The minimum optical phonon frequency and density in this table belong to 10 crystals that contain sulfur and result from calculations with PBE+D3(BJ) in VASP.

| crystal | structure | min. optical phonon at Γ (cm⁻¹) | density (g/cm³) |
|---|---|---|---|
| In2SeS | P3m1 | 23.06 | 5.1 |
| CdSnS2 | Cm | 34.77 | 5.6 |
| SnS2 | P4_2/nmc | 39.14 | 4.0 |
| BiSbS3 | R3m | 49.44 | 5.8 |
| MgSnS2 | I4mm | 50.77 | 4.1 |
| As2Se2S | Cm | 55.25 | 5.1 |
| PtSnSe2S2 | Pm | 91.70 | 7.0 |
| PtSnSe2S2 | P2/m | 92.66 | 6.9 |
| Pt4SeS7 | P3m1 | 116.34 | 8.5 |
| TaReS4 | Pm | 131.13 | 7.8 |

The density is highest for Pt4SeS7, at 8.5 g/cm³, and lowest for SnS2, at 4.0 g/cm³. You can see a tendency for the density to be higher where the minimum optical phonon frequency is higher. MgSnS2 and CdSnS2 go against the tendency. The minimum optical phonon frequency of MgSnS2 is higher (50.77 cm⁻¹, compared with 34.77 cm⁻¹), and still its density is lower: 4.1 g/cm³ compared with 5.6 g/cm³. The trend also fails for SnS2 and In2SeS. Here SnS2 reaches a higher minimum optical phonon frequency than In2SeS does (39.14 cm⁻¹ and 23.06 cm⁻¹), while the density of SnS2 is lower than that of In2SeS (4.0 g/cm³ and 5.1 g/cm³). The 3 crystals that contain platinum have a mean density of 7.5 g/cm³. The others average 5.4 g/cm³.